The following 13 crystals that contain nitrogen are listed with their mean nearest-neighbour distance and Fermi velocity, as calculated in VASP 6.6.1 with PW91. The column of mean atomic mass follows directly from each formula.

| crystal | structure | mean nearest-neighbour distance (Å) | mean atomic mass (u) | mean Fermi velocity (×10⁵ m/s) |
|---|---|---|---|---|
| VWN2 | P3m1 | 1.906 | 65.7 | 1.970 |
| VN | zinc blende | 1.919 | 32.5 | 2.351 |
| TaN | wurtzite | 1.982 | 97.5 | 2.968 |
| NbN | wurtzite | 2.001 | 53.5 | 3.147 |
| HfMoCN | P3m1 | 2.219 | 75.1 | 3.486 |
| TaN | zinc blende | 2.063 | 97.5 | 3.858 |
| InN | WC type | 2.391 | 64.4 | 3.995 |
| TaNbCN | P3m1 | 2.218 | 75.0 | 4.430 |
| Sr2N | R-3m | 2.613 | 63.1 | 4.594 |
| ZrMoN2 | R-3m | 2.231 | 53.8 | 4.717 |
| HfTiN2 | P4/mmm | 2.208 | 63.6 | 7.203 |
| HfN | zinc blende | 2.126 | 96.2 | 7.295 |
| NbN | rock salt | 2.229 | 53.5 | 7.772 |

Mean nearest-neighbour distance and Fermi velocity tend to rise together: where mean nearest-neighbour distance is larger, Fermi velocity is mostly higher. Against the tendency: mean nearest-neighbour distance 2.391 Å for InN and 2.126 Å for HfN, Fermi velocity 3.995 ×10⁵ m/s and 7.295 ×10⁵ m/s. The Fermi velocity of InN is thus lower despite its larger mean nearest-neighbour distance. Compared with NbN (rock salt), Sr2N too has the larger mean nearest-neighbour distance (2.613 Å against 2.229 Å) but a Fermi velocity that is lower (4.594 ×10⁵ m/s against 7.772 ×10⁵ m/s). Fermi velocity ranges from 1.970 ×10⁵ m/s for VWN2 to 7.772 ×10⁵ m/s for NbN (rock salt). Mean Fermi velocity: 5.995 ×10⁵ m/s for the 3 crystals that contain hafnium, 3.980 ×10⁵ m/s for the rest. Although TaNbCN and HfTiN2 are nearly equal in mean nearest-neighbour distance, at 2.218 Å and 2.208 Å, their Fermi velocity differs clearly, at 4.430 ×10⁵ m/s and 7.203 ×10⁵ m/s.